The table lists the density, minimum direct gap and volume per atom of 10 crystals that contain selenium, calculated with OFR2 in VASP 6.6.1.

\begin{tabular}{lrrr}
\hline
crystal & density (g/cm³) & minimum direct gap (eV) & volume per atom (Å³) \\
\hline
ZrSeO (P4/nmm) & 6.994 & 0.74 & 14.7 \\
Mg5Se4S (Immm) & 4.027 & 2.14 & 19.4 \\
Zn6SeS5 (P3m1) & 4.418 & 1.79 & 19.8 \\
MgPb2SeS2 (P-3m1) & 6.779 & 0.98 & 23.8 \\
CdPb2SeS2 (P-3m1) & 7.552 & 0.89 & 24.5 \\
SiSe2 (I-42d) & 4.022 & 2.61 & 25.6 \\
Pb2SeS (P4/mmm) & 8.014 & 0.31 & 27.2 \\
La2Se3 (P-3m1) & 5.877 & 1.94 & 29.1 \\
CdSe (P4\_2/mnm) & 5.346 & 0.92 & 29.7 \\
Ba5Se4S (Immm) & 4.986 & 2.17 & 34.5 \\
\hline
\end{tabular}

The density ranges from 4.022 g/cm³ for SiSe2 to 8.014 g/cm³ for Pb2SeS. The density and the minimum direct gap tend to move in opposite directions. Where the density is higher, the minimum direct gap is mostly smaller.

One exception is MgPb2SeS2 against CdSe: MgPb2SeS2 has the higher density (6.779 g/cm³ against 5.346 g/cm³), yet its minimum direct gap is larger (0.98 eV against 0.92 eV). The 3 crystals that contain lead have a mean density of 7.448 g/cm³. The others average 5.096 g/cm³.